# Density, volume per atom and elastic constant C33 of crystals of three elements

Here we look at 6 crystals of three elements. For each one, the density, volume per atom and elastic constant C33 were computed with PW91, using GPAW, and the results are collected in the table.

<table>
<tr><th>crystal</th><th>density (g/cm³)</th><th>volume per atom (Å³)</th><th>C33 (GPa)</th></tr>
<tr><td>ScAlN2 (P4/mmm)</td><td>4.10</td><td>10.13</td><td>376</td></tr>
<tr><td>LaH2F (P6/mmm)</td><td>3.77</td><td>17.63</td><td>224</td></tr>
<tr><td>ScGaN2 (P4/mmm)</td><td>5.51</td><td>10.75</td><td>324</td></tr>
<tr><td>YAlN2 (P4/mmm)</td><td>4.91</td><td>12.18</td><td>339</td></tr>
<tr><td>GaBP2 (P3m1)</td><td>3.63</td><td>16.28</td><td>293</td></tr>
<tr><td>ScInN2 (P4/mmm)</td><td>6.38</td><td>12.22</td><td>280</td></tr>
</table>

For elastic constant C33, the table runs from 224 GPa for LaH2F up to 376 GPa for ScAlN2. As a rough rule, crystals with a higher elastic constant C33 tend to have a smaller volume per atom.

Not every pair follows this rule. YAlN2 has a higher elastic constant C33 than ScGaN2 (339 GPa against 324 GPa), yet its volume per atom is larger: 12.18 Å³ against 10.75 Å³. In ScAlN2 376 GPa, ScGaN2 324 GPa, ScInN2 280 GPa, a single element is replaced by the next one down its group each time, and the elastic constant C33 goes down with each replacement.